Table of calculated defect formation energy, maximum shift of a host atom and density of states near the Fermi level for nitrogen interstitials

The following table contains 11 nitrogen interstitials. For each, the defect formation energy, maximum shift of a host atom and density of states near the Fermi level were computed with PBEsol in VASP 6.6.1.

```
crystal    crystal structure                            defect  defect formation energy (eV)  max. shift of a host atom (Å)  DOS within 0.4 eV of the Fermi level (states/eV per atom)
VB2                   P6/mmm  N interstitial, cell of 25 atoms                          4.63                            0.2                                                      0.393
Zr2HfN3                P-3m1  N interstitial, cell of 25 atoms                          2.94                            0.3                                                      0.252
WSiGe                   I4mm  N interstitial, cell of 28 atoms                          1.92                            0.2                                                      0.204
NiSi2               fluorite  N interstitial, cell of 25 atoms                          1.60                            0.3                                                      0.264
IrMo                 WC type  N interstitial, cell of 37 atoms                          1.36                            0.1                                                      0.739
LiIn               CsCl type  N interstitial, cell of 33 atoms                          0.82                            0.4                                                      0.303
Co                       fcc  N interstitial, cell of 28 atoms                         -0.11                            0.1                                                      1.120
SrCd               CsCl type  N interstitial, cell of 33 atoms                         -0.33                            0.3                                                      0.714
TiSi                    Cmmm  N interstitial, cell of 33 atoms                         -0.40                            0.4                                                      0.601
Al4Ga2PN5               P3m1  N interstitial, cell of 37 atoms                         -0.83                            1.0                                                      0.082
Ti3Ag               P6_3/mmc  N interstitial, cell of 25 atoms                         -4.49                            0.0                                                      1.428
```

Crystals with a larger maximum shift of a host atom tend to have a lower density of states near the Fermi level, although the relation is not strict. Not every pair follows the trend, however. The N interstitial in TiSi has a larger maximum shift of a host atom than the N interstitial in WSiGe, with 0.4 Å compared with 0.2 Å, but its density of states near the Fermi level of 0.601 states/eV per atom is higher than the 0.204 states/eV per atom of the N interstitial in WSiGe. At the two ends of the range in density of states near the Fermi level are the N interstitial in Al4Ga2PN5, with 0.082 states/eV per atom, and the N interstitial in Ti3Ag, with 1.428 states/eV per atom.